# Calculation of band gaps for crystals of two elements

Calculations were carried out with GPAW at the HSE06@PBE level for 20 crystals of two elements. The band gaps obtained are listed below. All structures had been relaxed previously, using LDA. The mean atomic mass was determined from the formula of each crystal, not from the calculations.

| crystal | structure | band gap (eV) | mean atomic mass (u) |
|---|---|---|---|
| SiGe | P3m1 | 0.899 | 50.36 |
| GaAs | wurtzite | 1.366 | 72.32 |
| CdSe | wurtzite | 1.534 | 95.69 |
| CdTe | wurtzite | 1.615 | 120.00 |
| La2S3 | Pnma | 1.724 | 74.80 |
| K3Sb | Fm-3m | 1.813 | 59.76 |
| CdS | wurtzite | 2.191 | 72.23 |
| WO3 | P4/nmm | 2.224 | 57.96 |
| Ag2Se | Pn-3m | 2.607 | 98.24 |
| K2Se | P6_3/mmc | 2.966 | 52.39 |
| GeS2 | I-42d | 3.276 | 45.58 |
| SrO | zinc blende | 4.019 | 51.81 |
| SrO | P6_3/mmc | 4.227 | 51.81 |
| Ga2O3 | C2/m | 4.290 | 37.49 |
| Si3N4 | Fd-3m | 4.829 | 20.04 |
| MgO | P6_3/mmc | 5.199 | 20.15 |
| CdF2 | fluorite | 5.311 | 50.14 |
| Si3N4 | P6_3/m | 5.861 | 20.04 |
| SiO2 | P4_2/mnm | 7.845 | 20.03 |
| SiO2 | P3_221 | 7.867 | 20.03 |

Crystals with a larger band gap tend to have a lower mean atomic mass. Not every pair fits. For Ag2Se the band gap is 2.607 eV and the mean atomic mass is 98.24 u. For SiGe they are 0.899 eV and 50.36 u. The mean atomic mass of Ag2Se is higher, although its band gap is larger. A mean band gap of 5.460 eV is obtained for the 5 crystals that contain silicon, compared with 2.957 eV for the rest. The band gap ranges from 0.899 eV for SiGe to 7.867 eV for SiO2 (P3_221).